Listed below are the density, formation energy, bulk modulus and maximum zone-centre phonon frequency without LO shift of 7 crystals of space group Imm2 that contain nitrogen, as calculated in UPET with PET-MAD-S 1.6. Some of the crystals considered here exist only on paper, and calculations of this kind cannot reveal which of them can be made.

<table>
<tr><th>crystal</th><th>density (g/cm³)</th><th>formation energy (eV/atom)</th><th>bulk modulus (GPa)</th><th>max. phonon at Γ, no LO shift (cm⁻¹)</th></tr>
<tr><td>GaIn2As2N</td><td>5.92</td><td>-0.130</td><td>79</td><td>429.86</td></tr>
<tr><td>YSc2In2N5</td><td>6.34</td><td>-1.236</td><td>185</td><td>620.83</td></tr>
<tr><td>Zr2HfCN2</td><td>9.03</td><td>-1.729</td><td>208</td><td>575.68</td></tr>
<tr><td>Zr2HfTiN4</td><td>8.54</td><td>-1.911</td><td>236</td><td>658.96</td></tr>
<tr><td>B3PN2</td><td>3.28</td><td>-0.587</td><td>255</td><td>1042.75</td></tr>
<tr><td>Ti2MoCN2</td><td>6.49</td><td>-1.235</td><td>266</td><td>666.26</td></tr>
<tr><td>TaNb2CN2</td><td>10.21</td><td>-1.031</td><td>283</td><td>663.78</td></tr>
</table>

A tendency can be observed for the bulk modulus to be higher in crystals whose maximum zone-centre phonon frequency without LO shift is higher, though not without exceptions. The tendency does not hold for B3PN2 and TaNb2CN2. The maximum zone-centre phonon frequency without LO shift is 1042.75 cm⁻¹ for B3PN2 and 663.78 cm⁻¹ for TaNb2CN2, but the bulk modulus of B3PN2, 255 GPa, is lower than the 283 GPa of TaNb2CN2. The 3 crystals that contain carbon have a mean bulk modulus of 252 GPa, against 189 GPa for the remaining crystals. Among these crystals, the bulk modulus is highest for TaNb2CN2 (283 GPa) and lowest for GaIn2As2N (79 GPa).